Each of the 9 crystals of the CsCl type in the table has its maximum zone-centre phonon frequency without LO shift, bulk modulus, Fermi velocity and lattice parameter a from a calculation with PBEsol, run in GPAW.

| crystal | max. phonon at Γ, no LO shift (cm⁻¹) | bulk modulus (GPa) | mean Fermi velocity (×10⁵ m/s) | a (Å) |
|---|---|---|---|---|
| MnFe | 264.64 | 271.37 | 3.23 | 2.78 |
| NiSi | 232.72 | 193.67 | 7.00 | 2.81 |
| NiGe | 150.27 | 156.46 | 6.58 | 2.93 |
| ZnRh | 231.70 | 197.91 | 4.56 | 2.98 |
| TaCu | 152.87 | 205.02 | 3.72 | 3.09 |
| NbCu | 161.56 | 185.65 | 4.16 | 3.09 |
| TiAu | 140.08 | 150.05 | 2.70 | 3.23 |
| YRh | 146.00 | 121.55 | 4.89 | 3.39 |
| YAu | 105.13 | 96.25 | 6.10 | 3.55 |

The maximum zone-centre phonon frequency without LO shift ranges from 105.13 cm⁻¹ for YAu to 264.64 cm⁻¹ for MnFe. Crystals with a larger lattice parameter a mostly have a lower maximum zone-centre phonon frequency without LO shift. Compare NbCu with NiGe: a larger lattice parameter a for NbCu (3.09 Å against 2.93 Å) comes with a higher maximum zone-centre phonon frequency without LO shift (161.56 cm⁻¹ against 150.27 cm⁻¹).